**Computed maximum atomic spin moment and gap between filled and empty levels across indium-doped crystals**

For 7 indium-doped crystals, the maximum atomic spin moment and gap between filled and empty levels were calculated with PBEsol, using ABINIT, and the results are collected in the table.

\begin{tabular}{lrrrr}
\hline
crystal & crystal structure & defect & max. spin moment of an atom (μB) & gap between filled and empty levels (eV) \\
\hline
ZnCdSnO4 & Imma & In-doped, cell of 28 atoms & 0.11 & 0.000 \\
Li2SiO3 & Cmc2\_1 & In-doped, cell of 36 atoms & 0.27 & 0.050 \\
Li4TiO4 & Cmcm & In-doped, cell of 36 atoms & 0.18 & 0.028 \\
Zn2SiO4 & I-42d & In-doped, cell of 28 atoms & 0.11 & 0.000 \\
TiNF & I4\_1md & In-doped, cell of 30 atoms & 0.16 & 0.000 \\
SrF2 & fluorite & In-doped, cell of 24 atoms & 0.43 & 0.148 \\
Mg2SiGeN4 & Pc & In-doped, cell of 32 atoms & 0.16 & 0.000 \\
\hline
\end{tabular}

Crystals with a larger gap between filled and empty levels tend to have a larger maximum atomic spin moment as well.